Films that contain lithium: surface energy, work function and mean nearest-neighbour distance

For 18 films that contain lithium we list here the surface energy, work function and mean nearest-neighbour distance, which were obtained from calculations with PBEsol, carried out in VASP.

| crystal | crystal structure | film | surface energy (J/m²) | work function (eV) | mean nearest-neighbour distance (Å) |
|---|---|---|---|---|---|
| LiMgSb(110) | half-Heusler | 15.6 Å | 0.407 | 2.8 | 2.710 |
| BaLi4N2(110) | I4_1/amd | 4.1 Å | 1.236 | 2.9 | 2.002 |
| Li3Cd(110) | Fm-3m | 4.7 Å | 0.616 | 3.1 | 2.851 |
| LiMnAs(100) | P4/nmm | 9.6 Å | 0.860 | 3.4 | 2.395 |
| LiBi(110) | P4/mmm | 4.7 Å | 0.462 | 3.5 | 2.920 |
| LiPb(110) | CsCl type | 12.4 Å | 0.528 | 3.7 | 3.027 |
| LiInCuAu(110) | F-43m | 4.4 Å | 0.865 | 3.8 | 2.651 |
| Li2Pt(11-20) | P6/mmm | 6.3 Å | 1.066 | 3.8 | 2.419 |
| BaLiGaP2(100) | I-4m2 | 6.0 Å | 1.044 | 3.8 | 2.535 |
| LiZrSiAs(100) | P4/nmm | 7.3 Å | 1.829 | 4.0 | 2.514 |
| LiAg2(001) | P2/m | 20.7 Å | 0.893 | 4.0 | 2.759 |
| LiCdAg2(110) | Heusler | 6.9 Å | 0.885 | 4.0 | 2.721 |
| Li2Pt3B(001) | P4_332 | 8.4 Å | 1.666 | 4.5 | 2.244 |
| LiCoO2(11-20) | P6_3mc | 5.6 Å | 2.146 | 4.6 | 1.848 |
| LiCdO2(11-20) | R-3m | 4.8 Å | 0.967 | 5.4 | 2.043 |
| LiTaO3(010) | Cmcm | 3.8 Å | 3.193 | 5.6 | 1.888 |
| NaLiAsPN4(100) | I-4 | 7.4 Å | 1.968 | 5.9 | 1.805 |
| LiC6(10-10) | P6/mmm | 3.7 Å | 3.854 | 6.2 | 1.466 |

Of the crystals listed, LiC6(10-10) has the largest work function, 6.2 eV, and LiMgSb(110) the smallest, at 2.8 eV. Comparing the work function with the surface energy, one finds that the two mostly rise together, a larger work function going with a higher surface energy in most of the table. The tendency does not hold everywhere. Compared with BaLi4N2(110), LiInCuAu(110) has the larger work function (3.8 eV against 2.9 eV) but a surface energy that is lower, 0.865 J/m² against 1.236 J/m². The 3 crystals that contain oxygen have a mean work function of 5.2 eV, whereas the others average 4.0 eV.